Computed values for films with (11-20) faces: ionisation energy and mean nearest-neighbour distance

Using PBEsol as implemented in VASP 6.6.1, the ionisation energy and mean nearest-neighbour distance were computed for 13 films with (11-20) faces. The table summarizes these values.

```
crystal,crystal structure,film,ionisation energy (eV),mean nearest-neighbour distance (Å)
KSr2AsI2(11-20),P-6m2,4.5 Å,3.545,3.14
TlBiTeSe(11-20),R3m,6.6 Å,4.396,2.84
SrAl2InSb(11-20),P3m1,4.5 Å,4.004,2.82
BaAgAs(11-20),P6_3/mmc,11.4 Å,3.549,2.80
AlIn2Sb3(11-20),P3m1,4.5 Å,4.935,2.71
Cs2O(11-20),R-3m,12.4 Å,2.178,2.68
LaZnAgAs2(11-20),P3m1,8.6 Å,3.955,2.60
Al3Ga2AsP4(11-20),R3m,3.9 Å,5.760,2.30
Y2AlInN4(11-20),P3m1,9.0 Å,3.780,2.04
Al2PN(11-20),R3m,6.9 Å,5.274,1.97
Al2GaInN4(11-20),P3m1,8.1 Å,5.458,1.89
Si3SnC4(11-20),P3m1,6.4 Å,5.315,1.85
MgSiO3(11-20),R3c,7.3 Å,6.816,1.74
```

Among the crystals in the table, KSr2AsI2(11-20) has the largest mean nearest-neighbour distance, at 3.14 Å, and MgSiO3(11-20) the smallest, at 1.74 Å. Crystals with a larger mean nearest-neighbour distance tend to have a lower ionisation energy, although the relation is not strict. Not every pair follows this rule. With 2.84 Å against 2.68 Å, TlBiTeSe(11-20) has a larger mean nearest-neighbour distance than Cs2O(11-20), but its ionisation energy is higher: 4.396 eV compared with 2.178 eV. Little separates AlIn2Sb3(11-20) and Cs2O(11-20) in mean nearest-neighbour distance (2.71 Å and 2.68 Å), but their ionisation energy clearly differs, at 4.935 eV and 2.178 eV respectively.